Crystals that contain gallium: formation energy, density and volume per atom

Calculations with PBEsol, run in VASP, provide the formation energy, density and volume per atom of the 13 crystals that contain gallium listed below. Unlike the other columns, the mean atomic mass is determined by the formula alone and was not calculated.

| crystal | formation energy (eV/atom) | mean atomic mass (u) | density (g/cm³) | volume per atom (Å³) |
|---|---|---|---|---|
| GaSbN2 (R-3m) | 0.408 | 54.87 | 7.4 | 12.2 |
| AlGa2InP4 (C2) | −0.384 | 50.64 | 3.9 | 21.4 |
| AlGaInSb2As (C222) | 0.024 | 88.33 | 6.4 | 22.8 |
| Ga2In3BN6 (Amm2) | 0.287 | 48.23 | 7.3 | 10.9 |
| Ga2CdSnO6 (P-6m2) | −1.267 | 46.66 | 6.1 | 12.7 |
| LaSc2GaO6 (R3) | −3.164 | 39.45 | 5.5 | 11.9 |
| Ga4As2PN (Amm2) | −0.205 | 59.21 | 5.2 | 18.9 |
| Ga3BiAsP (Imm2) | −0.145 | 87.34 | 5.9 | 24.4 |
| TaNbGa2O8 (P2) | −2.485 | 45.11 | 7.1 | 10.6 |
| Al3GaIn2Sb5As (Cm) | −0.121 | 88.67 | 4.9 | 29.8 |
| Mg4GaCuO6 (P2/m) | −2.217 | 27.21 | 4.7 | 9.6 |
| Li3AlGa2S6 (C2/m) | −1.043 | 31.63 | 3.3 | 15.9 |
| Al4Ga2P5N (P3m1) | −0.446 | 34.69 | 3.1 | 18.8 |

Of all the entries, Al3GaIn2Sb5As shows the largest volume per atom (29.8 Å³) and Mg4GaCuO6 the smallest (9.6 Å³). A higher mean atomic mass is usually accompanied by a larger volume per atom in this table.

Not every pair follows the trend. Ga2In3BN6, whose mean atomic mass is higher than that of Li3AlGa2S6 (48.23 u versus 31.63 u), has a volume per atom of 10.9 Å³, which is smaller than the 15.9 Å³ found for Li3AlGa2S6. Those 4 crystals in the table that contain arsenic average 24.0 Å³ in volume per atom, while the others average 13.8 Å³.